### Results for crystals that contain molybdenum: maximum zone-centre phonon frequency without LO shift and density

Below are the maximum zone-centre phonon frequency without LO shift and density of 15 crystals that contain molybdenum. All values were calculated with SevenNet-l3i5 in SevenNet.

| crystal | structure | max. phonon at Γ, no LO shift (cm⁻¹) | density (g/cm³) |
|---|---|---|---|
| AuMo | CsCl type | 149.51 | 14.107 |
| Ta5MoN6 | P-31m | 650.88 | 13.840 |
| TaMo | CsCl type | 157.77 | 13.584 |
| Ta2MoCN2 | Amm2 | 666.12 | 11.983 |
| HfMo4N5 | C2/m | 608.94 | 9.655 |
| TiMo5N6 | P-3m1 | 579.31 | 8.291 |
| Ni2RuMo3Si3 | P3m1 | 382.29 | 7.267 |
| TiMoN2 | P4/mmm | 407.66 | 7.191 |
| ReMoO6 | Pmm2 | 800.71 | 5.635 |
| ReMoO6 | P4mm | 871.79 | 5.617 |
| WMoO6 | Cmm2 | 965.21 | 5.354 |
| MoGeH2O6 | R-3 | 1280.26 | 5.249 |
| CoMoSi4 | P4/mmm | 413.54 | 5.150 |
| MoTe2O9 | Cmmm | 874.16 | 4.526 |
| ZrMoO5 | I4mm | 939.20 | 3.131 |

A higher maximum zone-centre phonon frequency without LO shift tended to go with a lower density. A counterexample was Ta5MoN6 compared with Ni2RuMo3Si3. Its maximum zone-centre phonon frequency without LO shift of 650.88 cm⁻¹ exceeded the 382.29 cm⁻¹ of Ni2RuMo3Si3, but its density of 13.840 g/cm³ was higher than the 7.267 g/cm³ of Ni2RuMo3Si3. Taken as a group, the 6 crystals that contain oxygen averaged 955.22 cm⁻¹ in maximum zone-centre phonon frequency without LO shift, the remaining ones 446.22 cm⁻¹.